# Computed maximum shift of a host atom and outward shift of the neighbours across point defects in crystals that contain arsenic

The table lists the maximum shift of a host atom and outward shift of the neighbours of 13 point defects in crystals that contain arsenic, calculated with MACE-MPA-0 in MACE 0.3.16.

| crystal | crystal structure | defect | max. shift of a host atom (Å) | mean outward shift of neighbours (Å) |
|---|---|---|---|---|
| In7As5P2 | R3m | As vacancy (site 2 of 5), cell of 41 atoms | 0.75 | −0.5 |
| Al2Ga2AsP3 | R3m | Al-on-Ga antisite (next to 4 P), cell of 32 atoms | 0.01 | 0.0 |
| Na2AuAs | Cmcm | Au vacancy, cell of 31 atoms | 0.18 | −0.1 |
| AlIn3SbAs3 | R3m | Al-on-Sb antisite, cell of 32 atoms | 0.19 | −0.1 |
| B12AsP | R3m | As-on-P antisite, cell of 56 atoms | 0.04 | 0.0 |
| GaInAsP | I2_12_12_1 | P-on-Ga antisite, cell of 32 atoms | 0.11 | −0.1 |
| Al8Sb3As2P3 | P3m1 | Al-on-P antisite (site 3 of 3), cell of 48 atoms | 0.16 | 0.1 |
| AlGa4As5 | R3m | Ga-on-As antisite (site 1 of 5), cell of 30 atoms | 0.02 | 0.0 |
| Ga2AsP | R3m | Ga-on-As antisite, cell of 28 atoms | 0.05 | 0.0 |
| Ga3Sb2As | P3m1 | Sb-on-As antisite, cell of 24 atoms | 0.16 | 0.1 |
| AlInAs2 | R3m | In vacancy, cell of 27 atoms | 0.41 | −0.3 |
| Al2In2AsP3 | Amm2 | Al vacancy (next to 2 As and 2 P), cell of 31 atoms | 0.35 | −0.2 |
| InPt5As | P4/mmm | As-on-In antisite, cell of 28 atoms | 0.03 | 0.0 |

The maximum shift of a host atom mostly decreases as the outward shift of the neighbours increases, so a larger outward shift of the neighbours usually means a smaller maximum shift of a host atom. The Al-on-P antisite in Al8Sb3As2P3 and the Al-on-Ga antisite in Al2Ga2AsP3 run against this tendency. The Al-on-P antisite in Al8Sb3As2P3 has the larger outward shift of the neighbours of the two (0.1 Å against 0.0 Å), yet its maximum shift of a host atom is larger (0.16 Å against 0.01 Å). The As vacancy in In7As5P2 shows the largest maximum shift of a host atom, 0.75 Å. At the other end, the Al-on-Ga antisite in Al2Ga2AsP3 has the smallest maximum shift of a host atom, 0.01 Å. The mean maximum shift of a host atom is 0.31 Å among the 6 crystals that contain indium and 0.09 Å among the others.